Calculated net spin moment per atom, mean nearest-neighbour distance, work function and density of states near the Fermi level for films with (0001) faces

Here are 7 films with (0001) faces with their net spin moment per atom, mean nearest-neighbour distance, work function and density of states near the Fermi level. The values come from PBE calculations run in VASP.

| crystal | crystal structure | film | net moment per atom (μB) | mean nearest-neighbour distance (Å) | work function (eV) | DOS within 0.2 eV of the Fermi level (states/eV per atom) |
|---|---|---|---|---|---|---|
| CrMo2Sn6(0001) | – | 7 Å, Mo at the surface | 0.522 | 2.83 | 4.25 | 0.82 |
| Co2Ir(0001) | – | 12 Å, Ir at the surface | 1.190 | 2.47 | 5.41 | 1.02 |
| Co(0001) | hcp | 10.1 Å | 1.686 | 2.44 | 4.94 | 0.99 |
| Fe3Ni2(0001) | R-3m | 4.1 Å | 1.976 | 2.34 | 4.65 | 1.21 |
| V2O3(0001) | R-3c | 7.2 Å | 0.667 | 1.88 | 3.27 | 0.56 |
| Mg3Ni2O5(0001) | – | 11 Å, Ni at the surface | 0.393 | 2.03 | 4.81 | 0.37 |
| Mn3Sn(0001) | P6_3/mmc | 8.6 Å | 1.757 | 2.56 | 4.39 | 1.07 |

Of all the crystals here, V2O3(0001) has the smallest work function, 3.27 eV, and Co2Ir(0001) the largest, 5.41 eV. I don't see any clear relation between density of states near the Fermi level and work function in this table.